This page collects calculated formation energy, density and volume per atom for 7 crystals of space group P3m1. The calculations were carried out in VASP 6.6.1 at the r2SCAN level.

| crystal | formation energy (eV/atom) | density (g/cm³) | volume per atom (Å³) |
|---|---|---|---|
| MgZnO2 | -2.2969 | 4.27 | 11.82 |
| MgHg2O3 | -1.0737 | 8.50 | 15.42 |
| Zr3Mo3C2N4 | -0.7540 | 7.76 | 11.45 |
| Al6Sb2P3N | -0.4088 | 3.31 | 21.43 |
| ZnCuTe2 | -0.2825 | 5.98 | 26.66 |
| BaGa4Sn | -0.2659 | 6.09 | 24.30 |
| Si5Sn3 | 0.1770 | 4.07 | 25.30 |

In general, the formation energy is higher where the volume per atom is larger. An exception is found for MgZnO2 and Zr3Mo3C2N4: the volume per atom of MgZnO2 is larger (11.82 Å³ against 11.45 Å³), yet its formation energy is lower (-2.2969 eV/atom against -0.7540 eV/atom). For ZnCuTe2, a volume per atom of 26.66 Å³ is calculated, which is the largest in the table. The smallest volume per atom is that of Zr3Mo3C2N4, 11.45 Å³.